For 16 point defects in crystals that contain carbon, the table gives the defect formation energy and density of states near the Fermi level as calculated with PBEsol in VASP 6.6.1.

```
crystal     crystal structure                                              defect  defect formation energy (eV)  DOS within 0.4 eV of the Fermi level (states/eV per atom)
TaWCN                    Pmm2                   N-on-C antisite, cell of 32 atoms                          -1.1                                                      0.084
Si6GeC5                    Cm           C vacancy (site 1 of 5), cell of 23 atoms                           1.0                                                      0.088
Si5Ge6C                  P3m1          Si vacancy (site 5 of 5), cell of 35 atoms                           2.8                                                      0.209
Si2GeC                  P-4m2                  C-on-Si antisite, cell of 32 atoms                           2.7                                                      0.219
Hf5CN4                   I4/m  Hf vacancy (next to 2 C and 4 N), cell of 29 atoms                           3.8                                                      0.225
Si5GeSnC5                P3m1          Si vacancy (site 4 of 5), cell of 35 atoms                           6.6                                                      0.226
Ti2CN                    C2/m  Ti vacancy (next to 3 C and 3 N), cell of 31 atoms                           6.0                                                      0.231
HfTi3C2N2              P4/mmm  Ti vacancy (next to 2 C and 4 N), cell of 31 atoms                           5.4                                                      0.252
TaW2CN2                  P3m1  N vacancy (next to 3 Ta and 3 W), cell of 23 atoms                           2.9                                                      0.305
MgZrInC                 P-6m2                        Zr vacancy, cell of 31 atoms                           5.7                                                      0.405
W2C                      Pbcn                    O interstitial, cell of 25 atoms                           0.1                                                      0.456
TaMo2Si2C5               P3m1                   Li interstitial, cell of 41 atoms                          -0.1                                                      0.456
TaNbCN                   P3m1                   N-on-C antisite, cell of 36 atoms                          -2.3                                                      0.476
TaNbC                    P3m1                         C vacancy, cell of 26 atoms                           3.0                                                      0.496
Zr4Al2CN                P-3m1                         N vacancy, cell of 31 atoms                           4.9                                                      0.506
Zr2TaC               P6_3/mmc                        Zr vacancy, cell of 31 atoms                           4.8                                                      0.733
```

The data show no clear connection between the defect formation energy and the density of states near the Fermi level. Averaged over the 3 crystals that contain zirconium, the density of states near the Fermi level is 0.548 states/eV per atom. The remaining crystals average 0.286 states/eV per atom. Among these crystals, the Zr vacancy in Zr2TaC has the highest density of states near the Fermi level, at 0.733 states/eV per atom, and the N-on-C antisite in TaWCN the lowest density of states near the Fermi level, at 0.084 states/eV per atom. All defects are neutral. Their energies are given for exchange of atoms with the pure elements.